Density, volume per atom and density of states near the Fermi level for a set of crystals that contain niobium

The following table presents calculated values of the density, volume per atom and density of states near the Fermi level for 13 crystals that contain niobium. The calculations were performed in VASP 6.6.1 with PBE.

```
crystal,structure,density (g/cm³),volume per atom (Å³),DOS within 0.2 eV of the Fermi level (states/eV per atom)
NbSi4Ge2C3,P3m1,4.6,14.09,0.4
TiNbSiC,R3m,5.5,13.67,0.6
SrNbO3,cubic perovskite,5.7,13.40,0.2
ZrNbGe2,Immm,7.5,18.19,0.5
Zr2Nb3C2N3,I4mm,7.5,11.60,0.4
Nb2Cu,P4/mmm,7.6,18.16,0.7
Nb4VN5,P-6m2,7.7,10.68,0.1
Nb6AlSb,Pm-3,8.1,18.05,1.4
ZrNb5,P2/m,8.2,18.79,1.5
Hf2NbC2N,I4mm,11.4,11.84,0.3
TaNbN2,Pmma,11.7,10.73,0.2
HfTaNbN3,I4mm,12.3,11.15,0.3
Ta2NbRu3,P4/mmm,13.0,16.10,0.8
```

- Crystals with a larger volume per atom tend to have a higher density of states near the Fermi level as well, although the relation is not strict.
- ZrNbGe2 departs from this tendency: its volume per atom is larger than that of Ta2NbRu3 (18.19 Å³ against 16.10 Å³), yet its density of states near the Fermi level is lower (0.5 states/eV per atom against 0.8 states/eV per atom).
- Among these crystals, the density of states near the Fermi level is highest for ZrNb5 (1.5 states/eV per atom) and lowest for Nb4VN5 (0.1 states/eV per atom).